### Volume per atom and band gap of crystals that contain rubidium

For 15 crystals that contain rubidium, the volume per atom and band gap were computed at the PBEsol level with VASP 6.6.1. The table gives the results. Unlike the other columns, the mean atomic mass comes from the formula and not from the calculations.

| crystal | mean atomic mass (u) | volume per atom (Å³) | band gap (eV) |
|---|---|---|---|
| Cs2RbBiCl6 (Fm-3m) | 77.30 | 37.7 | 3.90 |
| Rb2CdSeSO6 (R3m) | 44.58 | 16.4 | 3.43 |
| Rb4AlGa3O8 (P-4m2) | 44.13 | 17.7 | 2.79 |
| RbNbO3 (R3m) | 45.27 | 13.4 | 2.39 |
| RbAgCl2 (P4/mmm) | 66.06 | 27.1 | 1.33 |
| Rb2TlSbCl6 (Fm-3m) | 70.98 | 34.5 | 1.16 |
| Rb2PtSe2 (Immm) | 104.79 | 28.7 | 0.90 |
| CsRbInAgCl6 (F-43m) | 65.38 | 27.7 | 0.78 |
| Cs3Rb3Au2Ge8 (Pmm2) | 101.88 | 33.8 | 0.74 |
| Rb2Ni3S4 (Fmmm) | 52.81 | 21.6 | 0.71 |
| Rb2TeSe4 (C2/m) | 87.77 | 31.3 | 0.70 |
| Rb3Bi (P6_3/mmc) | 116.35 | 47.8 | 0.00 |
| RbKInCuCl6 (F-43m) | 51.56 | 24.9 | 0.00 |
| Rb2AgPdF6 (I4/mmm) | 49.92 | 16.1 | 0.00 |
| RbTl6Au4 (P-6m2) | 190.88 | 25.5 | 0.00 |

The volume per atom and the mean atomic mass tend to move together. Where the volume per atom is larger, the mean atomic mass is mostly higher too. An exception appears between Rb2TlSbCl6 (volume per atom 34.5 Å³, mean atomic mass 70.98 u) and RbTl6Au4 (volume per atom 25.5 Å³, mean atomic mass 190.88 u). The volume per atom is larger for Rb2TlSbCl6, but its mean atomic mass is lower. The volume per atom spans from 13.4 Å³ for RbNbO3 to 47.8 Å³ for Rb3Bi.